This table holds the band gaps for 6 crystals of space group C2 that contain oxygen. None of it is measured: the numbers were computed with vdW-DF-cx, using SIESTA 5.4.2. We did not relax the structures again here. They come from an earlier relaxation with r2SCAN. The mean atomic mass column is taken from the formula, not from any of the runs.

```
crystal,mean atomic mass (u),band gap (eV)
ZnGe3O7,35.9,2.3
Ge3SnO7,40.8,1.4
Ni4WMo3O16,40.1,0.3
MgGe3O7,32.2,2.8
In3Cu5O4,60.5,0.0
LuYSi2O7,39.3,4.8
```

The mean atomic mass and the band gap mostly move in opposite directions here, with a few crystals out of step. An exception to watch for is Ge3SnO7. Its mean atomic mass of 40.8 u is above the 40.1 u of Ni4WMo3O16, and still its band gap (1.4 eV) is larger than that of Ni4WMo3O16 (0.3 eV). No crystal in the table has a band gap above that of LuYSi2O7 (4.8 eV) or below that of In3Cu5O4 (0.0 eV).